## Calculated band gap, lattice parameter c and density of crystals of space group I-42d

For 12 crystals of space group I-42d, the band gap, lattice parameter c and density were computed with SCAN using GPAW, and the results are given in the table. Values of the mean atomic mass come from the chemical formula alone and are not outputs of the calculations.

| crystal | band gap (eV) | c (Å) | density (g/cm³) | mean atomic mass (u) |
|---|---|---|---|---|
| LiAlTe2 | 2.71 | 11.7843 | 4.00 | 72.3 |
| AlAuSe2 | 0.47 | 11.1786 | 6.62 | 95.5 |
| AlCuSe2 | 1.46 | 11.0341 | 4.79 | 62.1 |
| GaAuS2 | 0.16 | 10.6776 | 6.50 | 82.7 |
| LiAlSe2 | 3.52 | 10.7439 | 3.44 | 48.0 |
| BeGeP2 | 1.14 | 10.3999 | 3.41 | 35.9 |
| B2TeC | 0.45 | 8.7254 | 5.89 | 40.3 |
| CuBSe2 | 1.70 | 9.6404 | 5.76 | 58.1 |
| AgGaS2 | 1.40 | 10.4558 | 4.65 | 60.4 |
| KGaS2 | 3.09 | 8.3828 | 2.86 | 43.2 |
| B2CS | 1.63 | 8.1857 | 3.11 | 16.4 |
| NaGaS2 | 3.19 | 9.0849 | 2.85 | 39.2 |

Across the table, the density is usually lower where the band gap is larger. The tendency does not hold for CuBSe2 and BeGeP2: CuBSe2 has the larger band gap of the two, 1.70 eV against 1.14 eV, but its density, 5.76 g/cm³, is higher than that of BeGeP2, 3.41 g/cm³. Values of the band gap extend from 3.52 eV in the case of LiAlSe2 to 0.16 eV in the case of GaAuS2.